What follows is a table of mean nearest-neighbour distance and density for 17 crystals that contain phosphorus, computed with PW91 in VASP.

| crystal | structure | mean nearest-neighbour distance (Å) | density (g/cm³) |
|---|---|---|---|
| AlGa3SbP3 | Pmm2 | 2.42 | 4.10 |
| WP | zinc blende | 2.35 | 8.91 |
| WP | rock salt | 2.49 | 11.59 |
| InP | wurtzite | 2.58 | 4.58 |
| Al2AsP | R3m | 2.41 | 3.00 |
| GaTlAsP | R3m | 2.52 | 6.04 |
| Al2AsP | P-4m2 | 2.42 | 3.00 |
| AlGa2As2P | P3m1 | 2.43 | 4.23 |
| AlP | zinc blende | 2.38 | 2.31 |
| SnP | rock salt | 2.80 | 5.66 |
| HfMoPC | P3m1 | 2.33 | 9.51 |
| Ni6As2P | P-6 | 2.30 | 8.01 |
| GaInAsP | R3m | 2.51 | 4.80 |
| WP | wurtzite | 2.40 | 10.82 |
| CsMn2P2 | I4/mmm | 2.55 | 4.70 |
| ScVSbP | P6_3mc | 2.53 | 5.50 |
| WP | NiAs type | 2.47 | 12.13 |

In this table the density and the mean nearest-neighbour distance show no clear relation to each other. Of the crystals in the table, SnP has the largest mean nearest-neighbour distance (2.80 Å) and Ni6As2P the smallest mean nearest-neighbour distance (2.30 Å).